**The net spin moment per atom and density of states near the Fermi level of crystals that contain hydrogen, as calculated**

The following table holds calculated values of the net spin moment per atom and density of states near the Fermi level for 8 crystals that contain hydrogen. The calculations were done with r2SCAN in VASP 6.6.1. The calculations were done on structures that had previously been relaxed with PBE.

| crystal | structure | net moment per atom (μB) | DOS within 0.2 eV of the Fermi level (states/eV per atom) |
|---|---|---|---|
| TiFeH2 | Pmma | 0.49 | 0.327 |
| Cr2HF | P-4m2 | 1.55 | 0.870 |
| VHI | P6_3/mmc | 1.00 | 0.802 |
| Ni4HCl | P2/m | 0.43 | 0.825 |
| LiTiPbH6 | F-43m | 0.09 | 0.384 |
| FeHI | P6_3/mmc | 1.12 | 1.173 |
| BaLiTiH6 | F-43m | 0.11 | 0.697 |
| TiHI | P6_3/mmc | 0.67 | 0.934 |

A tendency can be seen for the density of states near the Fermi level to be higher where the net spin moment per atom is larger. This does not hold for TiFeH2 and BaLiTiH6. The net spin moment per atom of TiFeH2 is larger (0.49 μB against 0.11 μB), but its density of states near the Fermi level is lower, at 0.327 states/eV per atom against 0.697 states/eV per atom. The net spin moment per atom ranges from 0.09 μB for LiTiPbH6 to 1.55 μB for Cr2HF.